Calculated values of the minimum direct gaps follow for 6 crystals that contain cadmium. The method is revTPSS, and the program is VASP. Before these calculations, the structures were relaxed with LDA. The mean atomic mass is not a calculated result. It follows from the formula.

| crystal | structure | mean atomic mass (u) | minimum direct gap (eV) |
|---|---|---|---|
| MgCdSn2O4 | Pm | 54.77 | 1.22 |
| ZnCdSeS | P3m1 | 72.21 | 0.94 |
| ZnCdHgS3 | Imm2 | 79.09 | 0.87 |
| ZnCdHgSe3 | Imm2 | 102.55 | 0.38 |
| ZnCdHgTe3 | Imm2 | 126.86 | 0.59 |
| Cd3HgTe4 | P-43m | 131.03 | 0.61 |

Crystals with a higher mean atomic mass mostly have a smaller minimum direct gap. Compare Cd3HgTe4 with ZnCdHgSe3: the mean atomic mass is 131.03 u and 102.55 u, so Cd3HgTe4 has the higher mean atomic mass. The minimum direct gap of Cd3HgTe4 (0.61 eV) is nevertheless larger than that of ZnCdHgSe3 (0.38 eV). The values ZnCdHgS3 0.87 eV, ZnCdHgSe3 0.38 eV, ZnCdHgTe3 0.59 eV show no steady trend in the minimum direct gap down the group. The largest minimum direct gap belongs to MgCdSn2O4 (1.22 eV), the smallest minimum direct gap to ZnCdHgSe3 (0.38 eV).